Values of transverse speed of sound and longitudinal speed of sound in crystals that contain oxygen

For 8 crystals that contain oxygen, we calculated the transverse speed of sound and longitudinal speed of sound with AM05, using Quantum ESPRESSO 7.5. The results are collected in the table below.

```
crystal            transverse speed of sound (km/s)  longitudinal speed of sound (km/s)
CdO (zinc blende)                              1.64                                 4.4
BaGeO3 (Amm2)                                  2.35                                 4.3
LuYO3 (P3m1)                                   2.38                                 5.1
CdO (rock salt)                                2.39                                 5.0
HfO2 (fluorite)                                3.27                                 6.2
WO3 (P4/nmm)                                   3.74                                 6.6
ZrO2 (fluorite)                                4.20                                 8.0
WO3 (ReO3 type)                                4.34                                 7.8
```

Looking at the transverse speed of sound, the largest value belongs to WO3 (ReO3 type) (4.34 km/s) and the smallest to CdO (zinc blende) (1.64 km/s). Crystals with a higher transverse speed of sound mostly show a higher longitudinal speed of sound too, although not every pair need follow this. Compare BaGeO3 and CdO (zinc blende). BaGeO3 has the higher transverse speed of sound, 2.35 km/s against 1.64 km/s, yet the longitudinal speed of sound of BaGeO3, at 4.3 km/s, is lower than the 4.4 km/s of CdO (zinc blende).